For 9 crystals of three elements, the density and effective electron mass were computed with VASP using PBEsol. The values are collected in the table below.

\begin{tabular}{lrrr}
\hline
crystal & structure & density (g/cm³) & electron mass (mₑ) \\
\hline
Al2CO & I-42d & 3.03 & 0.4 \\
MgZn2O3 & C2/m & 5.84 & 0.2 \\
Al3InO6 & Pc & 5.26 & 0.3 \\
Ag5BrCl4 & C2/m & 6.10 & 0.2 \\
Ca2In2O5 & Pmm2 & 4.66 & 0.3 \\
Si2N2O & Imm2 & 2.75 & 0.5 \\
Na2LiF3 & Immm & 2.76 & 0.6 \\
LiH2N & I-4 & 1.25 & 0.5 \\
AlInAs2 & I-42d & 4.78 & 0.1 \\
\hline
\end{tabular}

- The density ranges from 1.25 g/cm³ for LiH2N to 6.10 g/cm³ for Ag5BrCl4.
- A larger effective electron mass generally goes along with a lower density in this table.
- The tendency is not without exceptions. Thus MgZn2O3 has a larger effective electron mass than AlInAs2 (0.2 mₑ against 0.1 mₑ), yet its density is higher: 5.84 g/cm³ compared with 4.78 g/cm³.